# Computed density, lattice parameter a and formation energy of selected crystals of the Cu3Au type

The table below lists the density, lattice parameter a and formation energy of 13 crystals of the Cu3Au type, all calculated with PBEsol in the unnamed code.

| crystal | density (g/cm³) | a (Å) | formation energy (eV/atom) |
|---|---|---|---|
| Li3Cu | 2.4 | 3.8910 | 0.067 |
| CeAl3 | 4.6 | 4.2979 | -0.334 |
| TiNi3 | 8.3 | 3.5586 | -0.499 |
| Zr3Hf | 8.5 | 4.4526 | 0.039 |
| FeCu3 | 8.9 | 3.5795 | 0.235 |
| Fe3Ag | 9.1 | 3.6942 | 0.363 |
| In3Rh | 9.6 | 4.2660 | 0.038 |
| AuSn3 | 9.7 | 4.5583 | 0.004 |
| Th3Na | 9.8 | 4.9464 | 0.417 |
| Cu3Ru | 10.1 | 3.6331 | 0.302 |
| NbRh3 | 11.7 | 3.8453 | -0.548 |
| ThBi3 | 12.2 | 4.8905 | -0.397 |
| MnPt3 | 18.3 | 3.8733 | -0.313 |

The lattice parameter a is largest for Th3Na, at 4.9464 Å, and smallest for TiNi3, at 3.5586 Å. In this table there is no clear relationship between the lattice parameter a and the density. For the 3 crystals that contain copper, the average lattice parameter a comes to 3.7012 Å, against 4.2383 Å for the remaining crystals. With nearly equal lattice parameter a, 3.8910 Å for Li3Cu and 3.8733 Å for MnPt3, the two crystals still have a clearly different density, 2.4 g/cm³ and 18.3 g/cm³.